The table lists 15 crystals that contain oxygen with their band gap and density. All values were calculated with r2SCAN in VASP 6.6.1.

```
crystal      structure  band gap (eV)  density (g/cm³)
Bi4TeSO4          Cmmm            0.6            9.171
BaSrHf2O6         Cmcm            4.4            8.015
CdRh2O4         spinel            1.2            7.413
Ba3HfNb2O9      P4/mmm            0.0            7.279
BaGa2SnO6       P4/mmm            0.0            7.025
RbScHf2O6         Amm2            3.9            7.016
KScHf2O6          Pmm2            4.2            6.372
Nb2VSnO8          Imm2            0.0            5.736
CaRuO3            Pnma            0.0            5.509
MgCuO2            Cmme            0.0            5.339
Ca3WO6           Fm-3m            3.2            4.823
Y2SiGeO7            Cm            5.1            4.342
Li4CrFe3O8        P2/m            0.4            4.340
Ca2ScVO6        P4/mmm            0.0            3.783
Na2InH4BrO4     P4/nmm            3.9            3.174
```

The table gives no sign of a clear link between the band gap and the density. The 4 crystals that contain hafnium have a mean band gap of 3.1 eV. For the others, the mean is 1.3 eV.